Here we give the density and lattice parameter a of 7 crystals of space group I4/m that contain nickel. The values come from EAM calculations in LAMMPS 22 Jul 2025. The mean atomic mass needs no calculation. The formula fixes it.

```
crystal    mean atomic mass (u)  density (g/cm³)   a (Å)
Ni2CuPt12                168.13           19.762  6.0672
CoNi2Pt12                167.82           19.718  6.0698
Co2NiPt12                167.83           19.699  6.0717
Ta8Ni3Pt                 151.56           15.733  8.7559
NiAg4                     98.03           10.107  8.9903
Fe4Ni                     56.41            8.025  6.3978
Al4Ni                     33.32            3.893  6.1154
```

The lattice parameter a is largest for NiAg4 (8.9903 Å) and smallest for Ni2CuPt12 (6.0672 Å). Crystals with a larger lattice parameter a mostly have a lower density. There are exceptions. Among the departures from this tendency is Ta8Ni3Pt. Its lattice parameter a of 8.7559 Å exceeds the 6.1154 Å of Al4Ni, whereas its density (15.733 g/cm³) is higher than the 3.893 g/cm³ found for Al4Ni.